This table covers 11 crystals of three elements. Its columns give the minimum direct gaps, computed with G0W0@PBEsol using VASP. All structures had already been relaxed with PBE+D3(BJ). The values here were calculated on those structures. The mean atomic mass is not a calculated result. It follows directly from the formula.

| crystal | structure | minimum direct gap (eV) | mean atomic mass (u) |
|---|---|---|---|
| Hf2SnSe6 | P-3m1 | 1.475 | 105.5 |
| BeBrCl | Ima2 | 8.295 | 41.5 |
| RbHO | P2_1/m | 5.790 | 34.2 |
| Ga4TeSe3 | P3m1 | 1.192 | 80.4 |
| MgZrO3 | P4mm | 4.191 | 32.7 |
| GaInS2 | P-6m2 | 1.896 | 62.2 |
| MgTiO3 | P4mm | 5.096 | 24.0 |
| AlAuSe2 | Pmn2_1 | 0.917 | 95.5 |
| MgGeO3 | P4mm | 4.377 | 29.0 |
| InTeCl | P6_3mc | 1.353 | 92.6 |
| AuHO | Aem2 | 1.110 | 71.3 |

The minimum direct gap and the mean atomic mass tend to go opposite ways. A larger minimum direct gap usually comes with a lower mean atomic mass. There can be exceptions. Compare Hf2SnSe6 with AuHO. The minimum direct gap is 1.475 eV for Hf2SnSe6 and 1.110 eV for AuHO. The mean atomic mass is 105.5 u for Hf2SnSe6 and 71.3 u for AuHO. So here the trend breaks, since the mean atomic mass of Hf2SnSe6 is higher. In the table, BeBrCl has the largest minimum direct gap. That value is 8.295 eV. At the other end sits AlAuSe2, with 0.917 eV.